**Calculated heat capacity at 300 K and Poisson's ratio of crystals that contain iridium**

Below are 9 crystals that contain iridium with their heat capacity at 300 K and Poisson's ratio. We computed them with PBEsol, using Quantum ESPRESSO. The mean atomic mass was not computed. It is taken from each formula.

```
crystal	isobaric heat capacity at 300 K (J/(K·mol of atoms))	Poisson's ratio	mean atomic mass (u)
NiIr3Si8 (Pm-3m)	22.20	0.39	71.7
Al4Rh3Ir (Im-3m)	22.74	0.30	76.1
Al2CuIr (P4/mmm)	23.33	0.30	77.4
Al2Ir (P4/mmm)	22.80	0.29	82.1
Al2RhIr (P4/mmm)	22.75	0.30	87.3
CuIr (WC type)	25.04	0.34	127.9
ZrIr3 (Cu3Au type)	24.58	0.26	167.0
HfIr3 (Cu3Au type)	24.77	0.27	188.8
PtIr (P4/mmm)	25.39	0.32	193.7
```

Of all crystals here, PtIr has the highest heat capacity at 300 K (25.39 J/(K·mol of atoms)) and NiIr3Si8 the lowest heat capacity at 300 K (22.20 J/(K·mol of atoms)). Crystals with a higher heat capacity at 300 K mostly have a higher mean atomic mass as well. Al2CuIr and Al2RhIr break the trend. With 23.33 J/(K·mol of atoms), the heat capacity at 300 K of Al2CuIr is higher than the 22.75 J/(K·mol of atoms) of Al2RhIr. The mean atomic mass of Al2CuIr is lower, though: 77.4 u against 87.3 u. The mean heat capacity at 300 K is 22.91 J/(K·mol of atoms) for the 4 crystals that contain aluminium and 24.40 J/(K·mol of atoms) for the rest.